## Sheets that contain chlorine: ionisation energy, band gap and electron affinity

All values in this table were calculated with HSE06@PBE, using GPAW. It covers the ionisation energy, band gap and electron affinity of 7 sheets that contain chlorine. Structural relaxation had been done separately, with PBEsol.

```
crystal,ionisation energy (eV),band gap (eV),electron affinity (eV)
NbAgCl6,7.69,3.021,4.67
CdGeCl6,8.68,4.038,4.64
LiNbCl6,8.44,3.866,4.57
Mg2Cd2I5Cl3,6.65,3.053,3.59
MgCdICl3,7.52,4.418,3.10
In4Br3Cl,5.16,2.776,2.39
Zr3Cl2F4,4.30,1.938,2.36
```

The electron affinity ranged from 2.36 eV for Zr3Cl2F4 to 4.67 eV for NbAgCl6. As a rule, where the ionisation energy was higher, the electron affinity was larger too. The trend did not hold for CdGeCl6 compared with NbAgCl6. Although CdGeCl6 had the higher ionisation energy (8.68 eV versus 7.69 eV), its electron affinity (4.64 eV) was smaller than that of NbAgCl6 (4.67 eV).